Density of states near the Fermi level, band gap and minimum optical phonon frequency for crystals that contain selenium

Given below: density of states near the Fermi level, band gap and minimum optical phonon frequency of 6 crystals that contain selenium. All values were calculated with PBEsol, using GPAW.

```
crystal,DOS within 0.2 eV of the Fermi level (states/eV per atom),band gap (eV),min. optical phonon at Γ (cm⁻¹)
CdPbSeS (P4/mmm),0.2,0.0,-46
AlCu2Se2 (I4/mmm),0.4,0.0,-73
GaIn3Se4 (Cmmm),0.4,0.0,49
Hg2SeS (P4/mmm),0.4,0.0,38
KCu2Se2 (I4/mmm),0.5,0.0,87
MnSe (NiAs type),0.8,0.0,103
```

- Range of the minimum optical phonon frequency: from −73 cm⁻¹ for AlCu2Se2 to 103 cm⁻¹ for MnSe.
- The minimum optical phonon frequency tends to be higher where the density of states near the Fermi level is higher.
- An exception: the density of states near the Fermi level of AlCu2Se2 is higher than that of CdPbSeS (0.4 states/eV per atom against 0.2 states/eV per atom), but its minimum optical phonon frequency is lower (−73 cm⁻¹ against −46 cm⁻¹).

PBEsol band gaps: usually smaller than measured. In the table of phonon frequencies, a negative value stands for an imaginary frequency. Such a mode indicates that the structure, as given, is not stable.